### Computed band gap and net spin moment per atom for crystals that contain chlorine

This table brings together 9 crystals that contain chlorine and reports their band gap and net spin moment per atom, which we compute with HSE06 in VASP. We take the geometries from an earlier relaxation with rev-vdW-DF2.

<table>
<tr><th>crystal</th><th>band gap (eV)</th><th>net moment per atom (μB)</th></tr>
<tr><td>Mn2As3P2Cl3 (P31m)</td><td>0.0</td><td>0.867</td></tr>
<tr><td>MnCdCl4 (C2/m)</td><td>4.3</td><td>0.833</td></tr>
<tr><td>MnCdCl4 (P2/m)</td><td>4.3</td><td>0.833</td></tr>
<tr><td>CrCl3 (C2/m)</td><td>3.8</td><td>0.750</td></tr>
<tr><td>CrPCl (P3m1)</td><td>1.2</td><td>0.667</td></tr>
<tr><td>MnSnCl6 (R3)</td><td>3.2</td><td>0.625</td></tr>
<tr><td>MnCl2 (C2/m)</td><td>4.9</td><td>0.000</td></tr>
<tr><td>BaMnAsCl (Cm)</td><td>1.7</td><td>0.000</td></tr>
<tr><td>FeClO (P2/c)</td><td>2.8</td><td>0.000</td></tr>
</table>

Knowing the net spin moment per atom of a crystal here tells little about its band gap.